The table below gives the density, formation energy, mean nearest-neighbour distance and band gap of 17 crystals that contain oxygen, calculated with r2SCAN in VASP 6.6.1.

| crystal | density (g/cm³) | formation energy (eV/atom) | mean nearest-neighbour distance (Å) | band gap (eV) |
|---|---|---|---|---|
| ScTaO4 (P-4m2) | 7.588 | -3.361 | 2.017 | 3.0 |
| SrHfFe2O6 (R3) | 6.692 | -2.637 | 2.012 | 1.8 |
| Ba2LaTaCu2O8 (P4/mmm) | 7.410 | -2.687 | 2.146 | 0.0 |
| WSi2GeO8 (Pmmm) | 6.649 | -2.259 | 1.817 | 0.0 |
| PbSbNO2 (P4/mmm) | 9.370 | -0.682 | 2.193 | 0.0 |
| Li3BiO4 (I-42m) | 5.143 | -1.672 | 1.968 | 1.9 |
| CaSnB2O6 (R-3) | 4.147 | -2.660 | 1.547 | 4.7 |
| CaPtO3 (Cmcm) | 8.168 | -1.815 | 2.087 | 1.6 |
| LaZrNO2 (Pmma) | 6.349 | -2.978 | 2.157 | 1.7 |
| NaTi2BiO6 (P4mm) | 5.623 | -2.678 | 1.953 | 2.8 |
| Ba3HfTi2O9 (P4/mmm) | 6.878 | -3.541 | 2.169 | 2.2 |
| MgZrO3 (R3c) | 4.736 | -3.449 | 2.041 | 5.3 |
| Al2O3 (Cmc2_1) | 2.578 | -3.274 | 1.723 | 5.0 |
| Zn3Cd2O5 (Imm2) | 6.178 | -1.440 | 2.015 | 0.5 |
| MgVPO6 (Cm) | 3.185 | -2.545 | 1.649 | 2.5 |
| NaTi2O4 (Imm2) | 3.617 | -2.956 | 1.947 | 0.0 |
| HfNbO4 (P-42_1m) | 7.638 | -3.273 | 2.043 | 0.0 |

The mean nearest-neighbour distance and the density broadly rise together: entries whose mean nearest-neighbour distance is larger mostly have a density that is higher too. LaZrNO2 and ScTaO4 illustrate an exception: the mean nearest-neighbour distance of LaZrNO2 (2.157 Å) is larger than that of ScTaO4 (2.017 Å), but the density of LaZrNO2 (6.349 g/cm³) is lower than that of ScTaO4 (7.588 g/cm³).